# Overview of density, formation energy and volume per atom in crystals of space group I4/mcm

The values of density, formation energy and volume per atom shown here for 9 crystals of space group I4/mcm come from r2SCAN+SOC calculations carried out in the unnamed plane-wave code. The mean atomic mass was worked out from the formula of each crystal, not from the calculations.

| crystal | density (g/cm³) | formation energy (eV/atom) | volume per atom (Å³) | mean atomic mass (u) |
|---|---|---|---|---|
| AlPt3 | 17.275 | -0.697 | 14.71 | 153.06 |
| Pd3Ge | 10.932 | -0.422 | 14.88 | 97.97 |
| RuSn2 | 9.575 | -0.090 | 19.57 | 112.83 |
| CuSn2 | 8.003 | 0.163 | 20.82 | 100.32 |
| Mg2Pt | 7.210 | -0.719 | 18.71 | 81.23 |
| Al2Cu | 4.518 | -0.164 | 14.40 | 39.17 |
| Al5Rh | 4.005 | -0.465 | 16.43 | 39.64 |
| CsN3 | 1.996 | 1.033 | 36.39 | 43.73 |
| KN3 | 1.168 | 1.236 | 28.84 | 20.28 |

A higher formation energy tends to go with a larger volume per atom, although not in every case. One exception is Al2Cu against Mg2Pt: Al2Cu has the higher formation energy (-0.164 eV/atom against -0.719 eV/atom), yet its volume per atom is smaller, at 14.40 Å³ compared with 18.71 Å³. Averaged over the 3 entries that contain aluminium, the volume per atom comes to 15.18 Å³, against 23.20 Å³ for the remaining crystals.